A worked example: volume per atom and density in crystals that contain germanium

We calculated the volume per atom and density of 15 crystals that contain germanium with PBEsol, running the calculations in VASP. The table gathers the results. One column needs no calculation at all: the mean atomic mass comes straight from the formula.

```
crystal         structure  mean atomic mass (u)  volume per atom (Å³)  density (g/cm³)
Pt8Si3Ge           I4/mmm                   143                15.570            15.26
Pt7Si2Ge2            P3m1                   142                16.015            14.77
WSiGe              Pmc2_1                    95                14.799            10.64
CoPd2PtGe4             Pm                    95                15.065            10.44
NbWSiGe              Pmm2                    94                15.687             9.99
GeSn3Se4           P4/mmm                    93                25.132             6.15
HfTiGe2            P2_1/m                    93                16.766             9.20
Mg2Hg2Ge3PbAs8         C2                    92                25.985             5.89
Hg2GeSnP4             I-4                    90                23.592             6.30
TiPtSiGe             P2_1                    86                15.639             9.12
Ge3As4               P31c                    74                24.318             5.05
Ge5Se4S              R-3m                    71                20.997             5.62
Ni5PdGe3             Amm2                    69                12.150             9.38
VCo8Si2Ge              Pm                    54                10.571             8.52
ZrGe3O8              P2/m                    36                10.252             5.90
```

Sort the rows by mean atomic mass and the density mostly climbs along with it, so a higher mean atomic mass usually means a higher density. The trend breaks for GeSn3Se4 and Ni5PdGe3: GeSn3Se4 has a higher mean atomic mass (93 u, against 69 u for Ni5PdGe3), but the density of GeSn3Se4 is lower, at 6.15 g/cm³ against 9.38 g/cm³. The atoms of GeSn3Se4 take up more room than those of Ni5PdGe3, at 25.132 Å³ against 12.150 Å³. That is why GeSn3Se4 is less dense, even though its atoms are heavier. Scanning the density column, you will find the largest value for Pt8Si3Ge, at 15.26 g/cm³, and the smallest for Ge3As4, at 5.05 g/cm³. The 4 crystals that contain platinum have a mean density of 12.40 g/cm³. For the others the mean is 7.51 g/cm³.